# A table of crystals of space group C2 with their Young's modulus, bulk modulus, volume per atom and longitudinal speed of sound

For 11 crystals of space group C2, the Young's modulus, bulk modulus, volume per atom and longitudinal speed of sound were calculated with PBE, using VASP, and are collected in the table that follows.

```
crystal	Young's modulus (GPa)	bulk modulus (GPa)	volume per atom (Å³)	longitudinal speed of sound (km/s)
Mg2C2S3O3	24.56	35.1	18.6	4.917
ZnHg2Te3	26.33	16.4	31.8	2.036
Ti2GeO6	29.82	10.2	18.2	3.336
Si2Se3S	36.86	20.6	26.4	3.468
Si2TeS3	37.95	21.5	26.5	3.811
Si3SnO8	41.73	11.4	16.4	3.909
Si2SeS3	42.18	23.2	24.2	4.204
In2SeS2	53.68	66.7	24.2	4.249
ScInGe2O7	133.73	134.2	13.2	6.486
Si2CO6	154.59	81.3	10.7	7.711
Al2B3As5	171.58	97.1	17.4	6.607
```

The longitudinal speed of sound ranges from 2.036 km/s for ZnHg2Te3 to 7.711 km/s for Si2CO6. A general tendency may be observed here: the higher the bulk modulus, the higher, as a rule, the longitudinal speed of sound. The tendency does not hold in every case. Compare Si2Se3S and Si3SnO8: the former has the higher bulk modulus (20.6 GPa against 11.4 GPa), but its longitudinal speed of sound is lower (3.468 km/s against 3.909 km/s).